For each of 12 crystals that contain scandium, the table gives the effective hole mass, Poisson's ratio and transverse speed of sound as calculated with PBEsol in Quantum ESPRESSO 7.5.

```
crystal,hole mass (mₑ),Poisson's ratio,transverse speed of sound (km/s)
Sc2CdO4 (R3m),1.3,0.395,2.670
ScAuO2 (R-3m),0.3,0.366,2.292
ScGa2N3 (I-4m2),1.0,0.335,3.521
Sc2AlInO6 (R3),1.6,0.311,4.066
ScPtSb (half-Heusler),0.2,0.298,2.483
ScAl3O6 (R3),1.2,0.269,5.481
Y2ScInN4 (P2/m),0.4,0.245,4.200
ScAl2InN4 (R3m),0.7,0.238,5.053
Sc2AlInN4 (Cm),0.5,0.236,4.920
YSc2InN4 (I-4m2),0.4,0.226,4.631
Sc3InN4 (I4/mmm),0.5,0.221,5.026
ScAl5N6 (C2/m),0.6,0.186,6.916
```

No crystal in the table exceeds Sc2CdO4 in Poisson's ratio (0.395), and none falls below ScAl5N6 (0.186). The table shows a broad inverse relation between Poisson's ratio and transverse speed of sound: a higher Poisson's ratio usually accompanies a lower transverse speed of sound.

The trend does not hold for ScAl3O6 relative to YSc2InN4: Poisson's ratio 0.269 against 0.226, transverse speed of sound 5.481 km/s against 4.631 km/s. The crystal with the higher Poisson's ratio thus has the higher transverse speed of sound. Averaged over the 4 crystals that contain oxygen, the Poisson's ratio is 0.335. The average over the others is 0.248.